For 7 crystals of space group F-43m that contain copper we calculated lattice parameter a and formation energy with WC, using GPAW 26.7.0, and collected the results in the table.

| crystal | a (Å) | formation energy (eV/atom) |
|---|---|---|
| TiCu4Pt | 6.722 | -0.2750 |
| TiCu4Ag | 6.801 | -0.0535 |
| AlNiCu2 | 5.722 | -0.2764 |
| NiCu2Ag | 5.862 | 0.1650 |
| InNiCu2 | 5.968 | -0.0316 |
| TiCu4Ir | 6.685 | -0.1572 |
| TiCu4Ru | 6.688 | -0.0200 |

The lattice parameter a ranges from 5.722 Å for AlNiCu2 up to 6.801 Å for TiCu4Ag. In this table, the lattice parameter a and the formation energy are not related in any clear way. The 4 crystals that contain titanium have a mean lattice parameter a of 6.724 Å. The others average 5.851 Å. With a lattice parameter a of 6.722 Å for TiCu4Pt and 6.688 Å for TiCu4Ru, the two are close in lattice parameter a. Their formation energies, -0.2750 eV/atom and -0.0200 eV/atom, are clearly apart.